## Calculated values of band gap and mean nearest-neighbour distance across crystals that contain oxygen

Using r2SCAN as implemented in VASP 6.6.1, we computed the band gap and mean nearest-neighbour distance of 12 crystals that contain oxygen. The table below summarizes these values. No calculation is needed for the mean atomic mass, which follows from the formula of each crystal.

| crystal | mean atomic mass (u) | band gap (eV) | mean nearest-neighbour distance (Å) |
|---|---|---|---|
| ZrHf2TiO2 (C2/m) | 88.0 | 0.0 | 2.269 |
| Sr2ZrPbO6 (P4/mmm) | 57.0 | 2.1 | 2.252 |
| Ba4TiRuO8 (Cmmm) | 59.0 | 0.3 | 2.200 |
| KLaZrSnO6 (P-42c) | 48.4 | 3.8 | 2.178 |
| NaPb2BiO6 (P4mm) | 74.2 | 0.6 | 2.143 |
| WSO2 (P4/mmm) | 62.0 | 0.0 | 2.014 |
| In2CdGeO6 (P-6m2) | 51.1 | 0.0 | 1.991 |
| GaInO3 (I4/mcm) | 46.5 | 1.0 | 1.990 |
| GeSiO3 (cubic perovskite) | 29.7 | 2.8 | 1.937 |
| NaMgGaO3 (C2/c) | 27.5 | 2.9 | 1.932 |
| HfSi2SnO8 (P2) | 40.1 | 4.3 | 1.821 |
| AgNO2 (Imm2) | 38.5 | 1.5 | 1.510 |

As a rule, though not without exceptions, a larger band gap goes along with a lower mean atomic mass in this set. The trend does not hold for KLaZrSnO6 and AgNO2. Although the band gap of KLaZrSnO6, 3.8 eV, is larger than that of AgNO2, 1.5 eV, its mean atomic mass is higher, at 48.4 u against 38.5 u.

Whether all of these crystals can be made is not something these calculations reveal, and some of them have so far existed only on paper.